### Density and volume per atom of crystals of two elements

The density and volume per atom below are computed values. We got them with PET-MAD-S 1.6 in UPET, for 16 crystals of two elements. The mean atomic mass is just the formula, worked out. No calculation needed.

```
crystal	density (g/cm³)	mean atomic mass (u)	volume per atom (Å³)
Au3Sn (Imm2)	15.20	177.4	19.384
FeS2 (Pa-3)	5.06	40.0	13.127
InCu7 (Fm-3m)	9.15	70.0	12.694
CrB (I4_1/amd)	6.37	31.4	8.185
Si5Ge (Amm2)	2.86	35.5	20.584
Cu5Mo (P6_322)	9.30	68.9	12.311
GeC5 (P3m1)	4.84	22.1	7.590
MgF2 (Imma)	1.92	20.8	17.978
Si7Sn5 (Cm)	4.23	65.8	25.844
PbSb (P6/mmm)	8.97	164.5	30.460
Mg2C (antifluorite)	2.50	20.2	13.412
HfO2 (P4_2/nmc)	10.48	70.2	11.116
Ag3Sb (P-6m2)	9.21	111.3	20.084
W3Mo2 (C2/m)	15.56	148.7	15.864
Cu2As (P4/nmm)	8.03	67.3	13.920
Ta3C2 (P6_3/mmc)	14.13	113.4	13.323
```

Now compare the mean atomic mass with the density. A higher mean atomic mass mostly comes with a higher density. But look at PbSb and HfO2. PbSb has the higher mean atomic mass, 164.5 u against 70.2 u. Yet its density is lower: 8.97 g/cm³ against 10.48 g/cm³. PbSb is less dense than HfO2, although its atoms weigh more. The reason is the volume per atom: 30.460 Å³ for PbSb, 11.116 Å³ for HfO2. Density is mass over that volume. For the density, the two ends are W3Mo2 at 15.56 g/cm³ and MgF2 at 1.92 g/cm³.